# Density and mean nearest-neighbour distance of crystals that contain germanium: calculated values

The table lists the density and mean nearest-neighbour distance of 18 crystals that contain germanium, which I calculated with LDA in CP2K. Unlike the other columns, the mean atomic mass follows directly from the formula.

```
crystal,mean atomic mass (u),density (g/cm³),mean nearest-neighbour distance (Å)
Ge2SnPb5C4 (P3m1),112,9.25,2.35
GeSn5C4 (R3m),71,6.82,2.20
Ge2Sb2Te5 (P3m1),114,6.56,2.92
GeSb2Se4 (R-3m),90,6.46,2.75
GeO2 (P4_2/mnm),35,6.38,1.86
Si4Ge5Pb2C (P3m1),75,6.08,2.35
GeSn (Pmma),96,5.83,2.55
Ge4TeSeS2 (Pmmm),70,5.55,2.73
Si3Ge9Sn4 (P3m1),76,5.25,2.45
ZrTiGe2O6 (P4/mmm),38,5.15,2.08
SiGe5 (P-3m1),65,5.07,2.39
YMgGe (Cmcm),62,4.82,2.82
Si3Ge4Sn (Fmm2),62,4.63,2.39
GaGeSbS4 (I-4m2),56,4.58,2.45
Si5GeN8 (I-4),23,4.00,1.74
Si4GeC3 (P-4m2),28,3.82,1.94
Si7Ge2C5 (R3m),29,3.74,1.94
Si2Ge (P-3m1),43,3.52,2.35
```

Ge2Sb2Te5 has the largest mean nearest-neighbour distance in the table (2.92 Å), and Si5GeN8 has the smallest mean nearest-neighbour distance (1.74 Å). Crystals with a higher mean atomic mass mostly have a larger mean nearest-neighbour distance as well.

An exception to this tendency: Ge2SnPb5C4 has a mean atomic mass of 112 u, above the 62 u of YMgGe, but its mean nearest-neighbour distance (2.35 Å) is smaller than that of YMgGe (2.82 Å). I find a further exception in GaGeSbS4 and GeSn5C4. For GaGeSbS4 I get a mean atomic mass of 56 u and a mean nearest-neighbour distance of 2.45 Å, whereas GeSn5C4, with the higher mean atomic mass of 71 u, has a mean nearest-neighbour distance of 2.20 Å, which is smaller. The mean atomic mass hardly separates GeSn5C4 (71 u) from Ge4TeSeS2 (70 u), but the mean nearest-neighbour distance does, at 2.20 Å and 2.73 Å.

With LDA, volumes tend to come out slightly too small, which makes the densities slightly too high.